Calculated elastic constant C33, Debye temperature and elastic constant C12 of crystals that contain phosphorus

The following table reports calculated elastic constant C33, Debye temperature and elastic constant C12 for 15 crystals that contain phosphorus. The calculations were made with PET-OMat-S, and UPET was used throughout.

```
crystal	C33 (GPa)	elastic Debye temperature (K)	C12 (GPa)
K4CdP2 (R-3m)	36.68	191.46	8.80
LaEuP2O8 (I-4m2)	275.88	404.35	21.57
AlGa2In2P5 (I-4m2)	105.86	364.22	27.35
Al2InAsP2 (I-4m2)	102.28	377.12	28.59
Ga7Sb2As2P3 (R3m)	123.82	313.05	33.03
Ga2AsP (R3m)	140.89	358.52	37.86
Ca3Ag3SbP2 (P-6)	100.13	294.54	38.94
CdPbP2 (I-42d)	65.48	211.65	39.42
Al2InP3 (P3m1)	148.70	415.05	46.53
Cr2W2P3N (P3m1)	382.53	473.90	85.15
MnFeP (P-62m)	299.55	560.44	91.54
NbSiP (P4/nmm)	374.34	591.21	114.36
Ta3Nb5P8 (P3m1)	438.55	502.59	119.64
Ta2Nb3P5 (P-6m2)	443.25	498.60	120.93
Mn3Ru3AsP2 (P-6)	238.22	424.50	124.89
```

In general, a higher Debye temperature is accompanied by a higher elastic constant C33, though the relation is not strict. Compare NbSiP and Ta2Nb3P5: the Debye temperature is higher for NbSiP (591.21 K against 498.60 K), whereas the elastic constant C33 of NbSiP is lower (374.34 GPa against 443.25 GPa). This does not follow the tendency. The mean Debye temperature is 530.80 K for the 3 crystals that contain niobium, as against 365.73 K for the rest of the table. At the upper end of the range in Debye temperature stands NbSiP, with 591.21 K. At the lower end stands K4CdP2, with 191.46 K.